**Table of product of resistivity and mean free path and lattice parameter a for crystals with the half-Heusler structure**

For 11 crystals with the half-Heusler structure, r2SCAN calculations in the unnamed code yield the product of resistivity and mean free path and lattice parameter a shown in the table.

```
crystal  resistivity × mean free path (×10⁻¹⁶ Ω m²)  a (Å)
AlCuAu                                         7.28  5.833
ZrRuSi                                         7.92  6.038
CoPtSi                                         8.82  5.464
PtRhSi                                         9.44  5.620
NiSnSb                                         9.63  6.307
InCuSn                                        10.33  6.351
MgCuSn                                        10.77  6.179
InNiSn                                        10.84  6.168
MgAuSn                                        12.12  6.441
InAuSn                                        13.14  6.634
MgZnSn                                        24.15  6.376
```

InAuSn has the largest lattice parameter a in the table, at 6.634 Å, and CoPtSi the smallest, at 5.464 Å. A larger lattice parameter a usually goes with a larger product of resistivity and mean free path in this set. AlCuAu and CoPtSi go the other way. AlCuAu has the larger lattice parameter a, 5.833 Å against 5.464 Å, and still its product of resistivity and mean free path is smaller, 7.28 ×10⁻¹⁶ Ω m² against 8.82 ×10⁻¹⁶ Ω m². InCuSn and MgZnSn agree closely in lattice parameter a at 6.351 Å and 6.376 Å, but their products of resistivity and mean free path of 10.33 ×10⁻¹⁶ Ω m² and 24.15 ×10⁻¹⁶ Ω m² are clearly apart.